On the band gap, effective electron mass and lattice parameter a of crystals of space group P4/m that contain oxygen

For 10 crystals of space group P4/m that contain oxygen I calculated the band gap, effective electron mass and lattice parameter a with PBEsol, using VASP, and the following table sets out the results. I have included the mean atomic mass, but it was not calculated in the same sense as the other columns. It comes from the formula alone.

```
crystal        band gap (eV)  mean atomic mass (u)  electron mass (mₑ)  a (Å)
Sr4Ta2AlGaO12          2.976                 50.05               1.011  5.508
HfGe2SnO6              1.585                 53.85               0.345  5.549
Sr4ZrHf3O12            3.949                 58.46               0.648  5.717
HfCd2SnO6              1.009                 61.80               0.213  5.575
Sr2ZrTiO6              2.331                 41.03               0.607  5.613
Li2TaNbO6              2.011                 38.37               0.441  5.365
Li2TiWO6               1.541                 34.16               0.475  5.255
TaNbAg2O6              1.079                 58.56               0.366  5.503
Sr2HfPbO6              1.552                 65.69               0.346  5.774
Li2NbSbO6              1.534                 32.45               0.349  5.355
```

If we sort the table by lattice parameter a, Li2TiWO6 comes at one end with 5.255 Å and Sr2HfPbO6 at the other with 5.774 Å. Broadly, I see lattice parameter a and mean atomic mass rising and falling together here, in the sense that a larger lattice parameter a tends to come with a higher mean atomic mass. Compare Sr2ZrTiO6 and TaNbAg2O6. The lattice parameter a is 5.613 Å for Sr2ZrTiO6 and 5.503 Å for TaNbAg2O6, the mean atomic mass 41.03 u and 58.56 u. Here the crystal with the larger lattice parameter a has the lower mean atomic mass, contrary to the trend. Here is another case that does not fit. Compared with HfCd2SnO6, Sr4ZrHf3O12 has the larger lattice parameter a, 5.717 Å against 5.575 Å, and still its mean atomic mass is lower: 58.46 u as opposed to 61.80 u. Splitting the table into the 3 crystals that contain lithium and the rest, I find mean values of lattice parameter a of 5.325 Å and 5.606 Å.

Calculations of this kind leave open whether each of these crystals can be made. A few exist only on paper.